Oxygen-doped crystals that contain nitrogen compared by distance to the site's neighbours and maximum gap near the Fermi level

Given: the distance to the site's neighbours and maximum gap near the Fermi level of 8 oxygen-doped crystals that contain nitrogen, as calculated with PBE in GPAW 26.7.0.

```json
[
  {"crystal": "ZnGeN2", "crystal structure": "R3m", "defect": "O-doped, cell of 28 atoms", "mean distance to neighbours (Å)": 2.120, "max. gap near the Fermi level (eV)": 0.202},
  {"crystal": "Ge5SnN8", "crystal structure": "R-3m", "defect": "O-doped, cell of 28 atoms", "mean distance to neighbours (Å)": 2.130, "max. gap near the Fermi level (eV)": 0.537},
  {"crystal": "Ge3N4", "crystal structure": "P6_3/m", "defect": "O-doped, cell of 28 atoms", "mean distance to neighbours (Å)": 1.939, "max. gap near the Fermi level (eV)": 1.195},
  {"crystal": "HfSi2N4", "crystal structure": "Cc", "defect": "O-doped, cell of 28 atoms", "mean distance to neighbours (Å)": 1.813, "max. gap near the Fermi level (eV)": 1.592},
  {"crystal": "Si3Ge3N8", "crystal structure": "Imm2", "defect": "O-doped, cell of 28 atoms", "mean distance to neighbours (Å)": 2.044, "max. gap near the Fermi level (eV)": 2.119},
  {"crystal": "Si2GeN4", "crystal structure": "Pm", "defect": "O-doped, cell of 28 atoms", "mean distance to neighbours (Å)": 1.847, "max. gap near the Fermi level (eV)": 2.860},
  {"crystal": "AlN", "crystal structure": "wurtzite", "defect": "O-doped, cell of 36 atoms", "mean distance to neighbours (Å)": 1.966, "max. gap near the Fermi level (eV)": 3.517},
  {"crystal": "H4NF", "crystal structure": "P6_3mc", "defect": "O-doped, cell of 36 atoms", "mean distance to neighbours (Å)": 1.170, "max. gap near the Fermi level (eV)": 5.798}
]
```

Of these, O-doped Ge5SnN8 has the largest distance to the site's neighbours (2.130 Å) and O-doped H4NF the smallest distance to the site's neighbours (1.170 Å). As a tendency, the distance to the site's neighbours is smaller where the maximum gap near the Fermi level is larger.

O-doped AlN and O-doped HfSi2N4 go against it. Although the maximum gap near the Fermi level of O-doped AlN (3.517 eV) is larger than that of O-doped HfSi2N4 (1.592 eV), its distance to the site's neighbours (1.966 Å) is larger than the 1.813 Å of O-doped HfSi2N4. For the 5 crystals that contain germanium, the mean distance to the site's neighbours is 2.016 Å. For the rest it is 1.650 Å.